Elastic constant C11, Poisson's ratio and bulk modulus of crystals that contain germanium

For 10 crystals that contain germanium, the elastic constant C11, Poisson's ratio and bulk modulus below were calculated with LDA using VASP 6.6.1.

```
crystal,C11 (GPa),Poisson's ratio,bulk modulus (GPa)
GeTe (R3m),112.77,0.20,48
NaAlGe (half-Heusler),111.74,0.22,52
SiGe (P-6m2),171.38,0.23,85
PbGeO3 (cubic perovskite),315.87,0.24,198
TiNiGe (half-Heusler),282.02,0.27,172
CdGeN2 (R-3m),378.40,0.31,204
MgCdGe (half-Heusler),90.94,0.33,60
Cr3Ge2 (P-6m2),314.22,0.35,209
TiGe (rock salt),299.85,0.38,129
Cd2Ge (antifluorite),74.75,0.42,64
```

Bulk modulus and elastic constant C11 tend to rise together: a higher bulk modulus mostly means a higher elastic constant C11. Against this, Cd2Ge has a higher bulk modulus than GeTe (64 GPa against 48 GPa) but a lower elastic constant C11 (74.75 GPa against 112.77 GPa).